A table of heat capacity at 300 K, Debye temperature, mean nearest-neighbour distance and elastic constant C12 for crystals of the CsCl type

Collected here are 11 crystals of the CsCl type together with their heat capacity at 300 K, Debye temperature, mean nearest-neighbour distance and elastic constant C12, as calculated in UPET 0.3.1 with PET-OMAD-S.

| crystal | isobaric heat capacity at 300 K (J/(K·mol of atoms)) | elastic Debye temperature (K) | mean nearest-neighbour distance (Å) | C12 (GPa) |
|---|---|---|---|---|
| CsBr | 27.4 | 137.4 | 3.6702 | 8.1 |
| RbCl | 27.1 | 195.4 | 3.3658 | 8.0 |
| YAg | 25.1 | 231.2 | 3.1011 | 55.2 |
| CaTl | 25.1 | 161.5 | 3.3133 | 30.6 |
| YCd | 24.9 | 216.2 | 3.1948 | 50.4 |
| ScAg | 24.6 | 275.4 | 2.9274 | 74.6 |
| ScPd | 24.6 | 290.5 | 2.8276 | 96.5 |
| TaMo | 24.0 | 257.7 | 2.7669 | 164.9 |
| ScRh | 23.8 | 340.1 | 2.7567 | 112.1 |
| NbMo | 23.6 | 321.6 | 2.7661 | 141.9 |
| BeRh | 20.9 | 521.5 | 2.3829 | 127.0 |

The elastic constant C12 and the mean nearest-neighbour distance largely run against each other: a higher elastic constant C12 usually comes with a smaller mean nearest-neighbour distance. TaMo and ScRh provide a counterexample. The elastic constant C12 of TaMo is higher (164.9 GPa against 112.1 GPa), but the mean nearest-neighbour distance of TaMo is larger (2.7669 Å against 2.7567 Å). The elastic constant C12 ranges from 8.0 GPa for RbCl up to 164.9 GPa for TaMo.